For 10 crystals of two elements we calculated the minimum direct gaps with HSE06 in Quantum ESPRESSO 7.5, and the table collects those values. Before these calculations, the crystal structures had already been relaxed with rev-vdW-DF2. Keep in mind that the mean atomic mass comes from the formula, not from the calculations.

| crystal | mean atomic mass (u) | minimum direct gap (eV) |
|---|---|---|
| MoS2 (P6_3/mmc) | 53.36 | 2.148 |
| AlN (P-6m2) | 20.49 | 2.862 |
| AlN (P6_3/mmc) | 20.49 | 3.774 |
| SiC (P-6m2) | 20.05 | 2.683 |
| SiC (P6_3/mmc) | 20.05 | 1.611 |
| BN (P-6m2) | 12.41 | 5.806 |
| BN (NiAs type) | 12.41 | 6.455 |
| BN (Fmm2) | 12.41 | 5.887 |
| BN (zinc blende) | 12.41 | 10.494 |
| BN (P6_3/mmc) | 12.41 | 4.810 |

If you sort by mean atomic mass, the minimum direct gap mostly goes down, so a higher mean atomic mass tends to come with a smaller minimum direct gap. If you compare AlN (P-6m2) with SiC (P6_3/mmc), it goes against the trend. AlN (P-6m2) has the higher mean atomic mass (20.49 u against 20.05 u), and still its minimum direct gap (2.862 eV) is larger than that of SiC (P6_3/mmc) (1.611 eV).